### Crystals of space group P-3m1 that contain ruthenium, with calculated Grüneisen parameter, mean nearest-neighbour distance and entropy at 298 K

This page collects calculated values of Grüneisen parameter, mean nearest-neighbour distance and entropy at 298 K for 8 crystals of space group P-3m1 that contain ruthenium. All calculations were carried out in UPET 0.3.1 with PET-OMAD-S.

```
crystal   Grüneisen parameter at 300 K  mean nearest-neighbour distance (Å)  entropy at 298 K (J/(K·mol of atoms))
Ga3NiRu2                         2.144                                2.531                                   30.9
IrRu                             2.573                                2.633                                   30.5
RhRu                             2.198                                2.617                                   28.4
Ti3RuOs2                         1.832                                2.644                                   28.1
Ti3Ru2Os                         1.794                                2.637                                   27.5
Al3RhRu2                         1.816                                2.565                                   24.9
Al3Rh2Ru                         1.812                                2.565                                   24.8
Al3NiRu2                         1.750                                2.517                                   23.6
```

- The Grüneisen parameters range from 1.750 for Al3NiRu2 to 2.573 for IrRu.
- There is a general tendency for the entropy at 298 K to increase along with the Grüneisen parameter, with some departures from it.
- The trend does not hold for IrRu and Ga3NiRu2. Although the Grüneisen parameter of IrRu is larger (2.573 compared with 2.144), its entropy at 298 K of 30.5 J/(K·mol of atoms) is lower than the 30.9 J/(K·mol of atoms) of Ga3NiRu2.
- The 3 crystals that contain aluminium have a mean Grüneisen parameter of 1.793, compared with 2.108 for the others.